The table below lists the minimum direct gaps of 10 crystals of space group P4mm, as calculated with r2SCAN+rVV10 in VASP. The geometries were taken from an earlier relaxation with PBE+D3(BJ). The mean atomic mass is included for reference. It is obtained from the formula, not from the calculations.

\begin{tabular}{lrr}
\hline
crystal & minimum direct gap (eV) & mean atomic mass (u) \\
\hline
Ba2SnPbH8 & 0.2 & 50.7 \\
MgZnSn2O4 & 1.6 & 48.9 \\
CdPb3O4 & 1.9 & 99.8 \\
ZnSnO2 & 2.0 & 54.0 \\
MgSnO2 & 2.3 & 43.8 \\
ZrPbBr2O2 & 2.5 & 81.7 \\
Ca2CdSnCl8 & 2.8 & 49.6 \\
LuScI2O2 & 3.2 & 84.3 \\
Ca2CdSnF8 & 3.5 & 38.6 \\
LuScBr2O2 & 4.3 & 68.6 \\
\hline
\end{tabular}

LuScBr2O2 is found to have the largest minimum direct gap in the table (4.3 eV), while Ba2SnPbH8 has the smallest (0.2 eV). No consistent connection is found between the mean atomic mass and the minimum direct gap of the crystals listed.